## Mean nearest-neighbour distances computed for a set of crystals of space group P4/mmm

This table collects calculated mean nearest-neighbour distances for 16 crystals of space group P4/mmm, obtained with PBE in the unnamed plane-wave code. The mean atomic mass column is derived from the formula, not from the calculations.

```
crystal,mean nearest-neighbour distance (Å),mean atomic mass (u)
VCoSi2,2.5062,41.5
La2YTi3O9,2.1183,43.6
CoMoSi4,2.3623,44.5
La2ScFeO6,2.1041,47.5
BaSrO4,1.8912,48.2
NaCa2Ta3O10,2.0734,50.4
VCu2Ge,2.5702,62.7
LiSbSe2,2.7770,71.7
ZrHfPb2O6,2.2581,78.0
LuGa5Co,2.6035,83.2
Sr6GaBiO2,2.7841,83.6
ScHfCu2,2.8035,87.6
WMoSe6,2.4666,94.2
La2MgInAg4,3.1347,106.1
LiBi,3.1785,108.0
Ba6GaBiO2,2.9508,113.5
```

A higher mean atomic mass mostly goes with a larger mean nearest-neighbour distance in this table. NaCa2Ta3O10 and VCoSi2 are one exception to this tendency: NaCa2Ta3O10 has the higher mean atomic mass (50.4 u against 41.5 u), yet its mean nearest-neighbour distance is smaller (2.0734 Å against 2.5062 Å). Among these crystals, the mean nearest-neighbour distance is largest for LiBi (3.1785 Å) and smallest for BaSrO4 (1.8912 Å).